For each of 16 crystals that contain cobalt, the volume per atom, transverse speed of sound, maximum zone-centre phonon frequency without LO shift and elastic constant C44 given in the table were obtained from MACE-MPA-0 calculations carried out with MACE 0.3.16.

```json
[
  {"crystal": "CoRuSn4", "structure": "P4/mmm", "volume per atom (Å³)": 20.493, "transverse speed of sound (km/s)": 1.869, "max. phonon at Γ, no LO shift (cm⁻¹)": 169.23, "C44 (GPa)": 29.27},
  {"crystal": "Co2PtRu2Si10", "structure": "R3m", "volume per atom (Å³)": 14.521, "transverse speed of sound (km/s)": 1.782, "max. phonon at Γ, no LO shift (cm⁻¹)": 366.29, "C44 (GPa)": 32.00},
  {"crystal": "CoNi2Ru2Si10", "structure": "R3m", "volume per atom (Å³)": 14.030, "transverse speed of sound (km/s)": 2.197, "max. phonon at Γ, no LO shift (cm⁻¹)": 353.98, "C44 (GPa)": 32.92},
  {"crystal": "AlCoCu2", "structure": "R3m", "volume per atom (Å³)": 12.164, "transverse speed of sound (km/s)": 2.679, "max. phonon at Γ, no LO shift (cm⁻¹)": 288.73, "C44 (GPa)": 50.93},
  {"crystal": "TiTaCo", "structure": "P3m1", "volume per atom (Å³)": 14.736, "transverse speed of sound (km/s)": 1.686, "max. phonon at Γ, no LO shift (cm⁻¹)": 185.69, "C44 (GPa)": 52.82},
  {"crystal": "FeCoPd", "structure": "P-3m1", "volume per atom (Å³)": 13.034, "transverse speed of sound (km/s)": 2.641, "max. phonon at Γ, no LO shift (cm⁻¹)": 226.60, "C44 (GPa)": 58.12},
  {"crystal": "FeCoPd", "structure": "P3m1", "volume per atom (Å³)": 13.087, "transverse speed of sound (km/s)": 2.592, "max. phonon at Γ, no LO shift (cm⁻¹)": 239.68, "C44 (GPa)": 62.88},
  {"crystal": "ThCo2As2", "structure": "P4/nmm", "volume per atom (Å³)": 16.396, "transverse speed of sound (km/s)": 2.459, "max. phonon at Γ, no LO shift (cm⁻¹)": 253.50, "C44 (GPa)": 73.63},
  {"crystal": "MnCoRh6", "structure": "P-6m2", "volume per atom (Å³)": 13.698, "transverse speed of sound (km/s)": 3.005, "max. phonon at Γ, no LO shift (cm⁻¹)": 227.12, "C44 (GPa)": 74.15},
  {"crystal": "TiCo6Si3Ge3", "structure": "P3m1", "volume per atom (Å³)": 12.509, "transverse speed of sound (km/s)": 3.600, "max. phonon at Γ, no LO shift (cm⁻¹)": 414.74, "C44 (GPa)": 81.08},
  {"crystal": "Nb2Co2SiGe", "structure": "P-4m2", "volume per atom (Å³)": 15.514, "transverse speed of sound (km/s)": 3.362, "max. phonon at Γ, no LO shift (cm⁻¹)": 288.73, "C44 (GPa)": 85.24},
  {"crystal": "TiAlCo2", "structure": "P4/mmm", "volume per atom (Å³)": 12.453, "transverse speed of sound (km/s)": 3.509, "max. phonon at Γ, no LO shift (cm⁻¹)": 366.81, "C44 (GPa)": 101.93},
  {"crystal": "MnCo2Ni2CuPt2", "structure": "P4/mmm", "volume per atom (Å³)": 12.775, "transverse speed of sound (km/s)": 2.644, "max. phonon at Γ, no LO shift (cm⁻¹)": 241.62, "C44 (GPa)": 112.52},
  {"crystal": "Co2Cu", "structure": "I4/mmm", "volume per atom (Å³)": 11.336, "transverse speed of sound (km/s)": 3.022, "max. phonon at Γ, no LO shift (cm⁻¹)": 221.79, "C44 (GPa)": 117.73},
  {"crystal": "FeCoNiPt", "structure": "P4/mmm", "volume per atom (Å³)": 12.660, "transverse speed of sound (km/s)": 2.911, "max. phonon at Γ, no LO shift (cm⁻¹)": 238.53, "C44 (GPa)": 128.35},
  {"crystal": "TaCo2Ru", "structure": "P4/mmm", "volume per atom (Å³)": 13.090, "transverse speed of sound (km/s)": 2.959, "max. phonon at Γ, no LO shift (cm⁻¹)": 189.01, "C44 (GPa)": 152.45}
]
```

Among the crystals in the table, TaCo2Ru has the highest elastic constant C44, at 152.45 GPa, and CoRuSn4 has the lowest elastic constant C44, at 29.27 GPa. Crystals with a higher elastic constant C44 tend to have a higher transverse speed of sound as well, although the trend is not without exceptions. One departure from the trend concerns FeCoNiPt and TiCo6Si3Ge3. With 128.35 GPa against 81.08 GPa, FeCoNiPt has the higher elastic constant C44, but its transverse speed of sound (2.911 km/s) is lower than that of TiCo6Si3Ge3 (3.600 km/s). A further exception concerns ThCo2As2 and AlCoCu2: ThCo2As2 has the higher elastic constant C44 (73.63 GPa against 50.93 GPa), yet its transverse speed of sound is lower than that of AlCoCu2 (2.459 km/s against 2.679 km/s).

Whether all of these crystals can actually be made is not shown by calculations of this kind, and some of them exist only on paper.